Here are 6 crystals that contain sodium. Their minimum direct gap and density were calculated with PBEsol+D4 in the unnamed plane-wave code.

| crystal | structure | minimum direct gap (eV) | density (g/cm³) |
|---|---|---|---|
| Na3As | P6_3/mmc | 0.2 | 2.451 |
| KNa2AgO2 | I4mm | 2.3 | 3.477 |
| KNa2CuO2 | I4mm | 1.9 | 3.022 |
| KNa2LiO2 | I4mm | 1.9 | 2.137 |
| KNa2AuO2 | I4mm | 2.3 | 4.866 |
| Na3Sb | P6_3/mmc | 0.5 | 2.784 |

The minimum direct gap and the density tend to move together: larger minimum direct gap, higher density. KNa2LiO2 and Na3Sb go against this: KNa2LiO2 has the larger minimum direct gap (1.9 eV vs 0.5 eV), yet its density is lower (2.137 g/cm³ vs 2.784 g/cm³). The density ranges from 2.137 g/cm³ for KNa2LiO2 to 4.866 g/cm³ for KNa2AuO2. Going down the group (KNa2CuO2 3.022 g/cm³, KNa2AgO2 3.477 g/cm³, KNa2AuO2 4.866 g/cm³), the density rises at each step.

Some of these crystals exist only on paper, and calculations of this kind can't show which of them can be made.